Calculated band gap, electronic permittivity, static permittivity and birefringence of crystals of space group I4/m that contain oxygen

The table lists the band gap, electronic permittivity, static permittivity and birefringence of 7 crystals of space group I4/m that contain oxygen, as calculated with PBEsol in VASP.

```
crystal    band gap (eV)  electronic relative permittivity  static relative permittivity  birefringence, extraordinary less ordinary index
Sr2ZrTiO6           2.67                              5.39                         73.84                                             0.020
Sr2ZrHfO6           3.85                              4.56                         40.67                                             0.035
Ca2TaGaO6           4.32                              4.57                         36.92                                             0.033
Sr2ZnMoO6           2.19                              5.34                         34.73                                             0.000
Ba2ZrPbO6           2.18                              5.29                         31.22                                             0.026
Ba2CaMoO6           2.24                              4.90                         30.65                                             0.015
Sr2ZrSnO6           4.09                              4.37                         25.87                                             0.032
```

The largest band gap in the table is found for Ca2TaGaO6 (4.32 eV), the smallest for Ba2ZrPbO6 (2.18 eV). In general, the band gap is larger where the birefringence is higher. This does not hold for every pair. Ba2ZrPbO6 has a higher birefringence than Ba2CaMoO6 (0.026 against 0.015), but a smaller band gap (2.18 eV against 2.24 eV).